## Calculated elastic constant C12, Young's modulus, elastic constant C11 and band gap of crystals of three elements

Each row of the table is one of 9 crystals of three elements. The columns give elastic constant C12, Young's modulus, elastic constant C11 and band gap, calculated with PBE+D3 and the program SIESTA.

| crystal | structure | C12 (GPa) | Young's modulus (GPa) | C11 (GPa) | band gap (eV) |
|---|---|---|---|---|---|
| CdSnO3 | R32 | 137 | 132.9 | 229 | 0.2 |
| LiBiO3 | R-3c | 71 | 137.1 | 181 | 0.3 |
| HgCdTe2 | P-4m2 | 32 | 39.6 | 74 | 0.2 |
| Ga2CdSe4 | I-4 | 28 | 48.3 | 53 | 1.4 |
| Li4PH | I4_1/a | 27 | 40.5 | 47 | 1.0 |
| CsKF2 | P4/mmm | 26 | 32.7 | 45 | 5.1 |
| LiInTe2 | I-42d | 26 | 35.0 | 42 | 1.5 |
| RbCaF3 | cubic perovskite | 24 | 75.9 | 113 | 6.4 |
| Ga3SbP2 | I-4m2 | 20 | 98.6 | 128 | 0.5 |

Compare any two crystals in the table. In most cases, the one with the higher elastic constant C12 has the smaller band gap. An example against the trend is CsKF2 compared with Ga3SbP2. With 26 GPa against 20 GPa, CsKF2 has the higher elastic constant C12. Its band gap, however, is larger: 5.1 eV against 0.5 eV.